In the table that follows, each of 8 films with (010) faces that contain nitrogen is listed with its electron affinity, surface energy and ionisation energy, as calculated in GPAW with LDA.

```
crystal          crystal structure    film  electron affinity (eV)  surface energy (J/m²)  ionisation energy (eV)
KNO3(010)                     Pnma   5.3 Å                    2.83                   0.31                    6.23
Os2P2NCl(010)                   Pc   5.6 Å                    4.93                   0.61                    5.02
ScInN2(010)                   Pmmn   6.8 Å                    3.02                   1.19                    4.43
SiGeN2O(010)                    Cc   8.4 Å                    4.50                   2.08                    6.83
Sc2AlIn3N6(010)               C2/m  14.3 Å                    3.67                   2.12                    4.26
SiGeSnN4(010)               P2_1/m   7.8 Å                    5.71                   2.17                    5.90
Ge2SiN4(010)                P2_1/m   4.5 Å                    5.71                   2.70                    6.26
Si2GeN4(010)                P2_1/m   4.4 Å                    5.44                   2.96                    6.13
```

Broadly speaking, the crystals with a larger electron affinity are also those with a higher surface energy, though the link is a tendency rather than a rule. Os2P2NCl(010) and Sc2AlIn3N6(010) go against this tendency. Os2P2NCl(010) has the larger electron affinity (4.93 eV against 3.67 eV), yet its surface energy is lower: 0.61 J/m² against 2.12 J/m². For the 4 crystals that contain germanium, the electron affinity averages 5.34 eV, whereas the remaining crystals have a mean of 3.61 eV.